# Young's modulus and elastic constant C12 of crystals that contain thallium

Below are 6 crystals that contain thallium. For each one the table gives the Young's modulus and elastic constant C12, as calculated with WC in SIESTA.

| crystal | Young's modulus (GPa) | C12 (GPa) |
|---|---|---|
| TlCuS2 (P-4m2) | 55.1 | 36.68 |
| CsHfTlF6 (P3m1) | 26.6 | 31.93 |
| CaTl (CsCl type) | 48.5 | 29.50 |
| TlCuTe2 (P-4m2) | 41.0 | 27.27 |
| RbTlTe2 (P6_3/mmc) | 22.8 | 25.64 |
| Tl2BrCl (R-3m) | 21.9 | 15.46 |

- On the whole, Young's modulus and elastic constant C12 go together here: where the Young's modulus is higher, the elastic constant C12 is usually higher too.
- Exceptions exist. For CaTl, the Young's modulus is 48.5 GPa and the elastic constant C12 29.50 GPa, for CsHfTlF6 they are 26.6 GPa and 31.93 GPa, so the Young's modulus of CaTl is higher while its elastic constant C12 is lower.
- The highest elastic constant C12 in the table belongs to TlCuS2 (36.68 GPa). The lowest elastic constant C12 belongs to Tl2BrCl (15.46 GPa).